Crystals of space group C2: band gap and formation energy

For 9 crystals of space group C2, band gap and formation energy were calculated with PBEsol, using VASP. The table gives the results.

```
crystal       band gap (eV)  formation energy (eV/atom)
TaSiGe                0.000                     -0.4274
Ca3Mg3N4              0.743                     -0.7860
Ta4As3P               0.000                     -0.6923
Mg4CdHg5Te10          0.441                     -0.4282
Ge4SnPb               0.000                      0.1777
Cu2BrN                0.000                      0.2197
Si5C7                 0.000                      0.2994
Al3AsP2O12            4.412                     -2.4937
Au5Sn                 0.000                     -0.0633
```

Si5C7 has the highest formation energy in the table, 0.2994 eV/atom. Al3AsP2O12 has the lowest, -2.4937 eV/atom. Mostly, the band gap is smaller in crystals whose formation energy is higher. The tendency does not always hold. For Mg4CdHg5Te10, the formation energy is higher than for Ta4As3P (-0.4282 eV/atom against -0.6923 eV/atom), and still its band gap is larger (0.441 eV against 0.000 eV).